Crystals that contain arsenic: Poisson's ratio, bulk modulus and minimum optical phonon frequency

For 8 crystals that contain arsenic I ran MACE-MPA-0+D3(BJ) calculations in MACE. The table gives the resulting Poisson's ratio, bulk modulus and minimum optical phonon frequency.

| crystal | Poisson's ratio | bulk modulus (GPa) | min. optical phonon at Γ (cm⁻¹) |
|---|---|---|---|
| HfTiAs2Br2 (Pm) | 0.250 | 30.6 | 77.04 |
| Ga3In2As5 (Cm) | 0.318 | 62.2 | 49.26 |
| Ge3As2P (C2/m) | 0.264 | 51.1 | 55.34 |
| Al8AsP7 (Cm) | 0.315 | 101.5 | 94.52 |
| LiAsBr4 (C2/m) | 0.242 | 15.8 | −32.90 |
| Li2TaAsO6 (R3) | 0.264 | 89.8 | 122.16 |
| Al3SbAs2 (Pm) | 0.325 | 76.7 | 55.12 |
| Si3As2O9 (P6_3/m) | 0.185 | 36.5 | 63.87 |

A higher bulk modulus tends to go with a higher Poisson's ratio, though not in every case. Compare Al8AsP7 and Al3SbAs2. The bulk modulus of Al8AsP7 is higher (101.5 GPa against 76.7 GPa), but its Poisson's ratio, 0.315, is lower than that of Al3SbAs2, 0.325. Li2TaAsO6 and Ga3In2As5 break the tendency too. Li2TaAsO6 has the higher bulk modulus (89.8 GPa against 62.2 GPa), yet its Poisson's ratio is lower (0.264 against 0.318). In this table I list a negative frequency where the mode is imaginary. An imaginary mode means the structure is not stable in this form.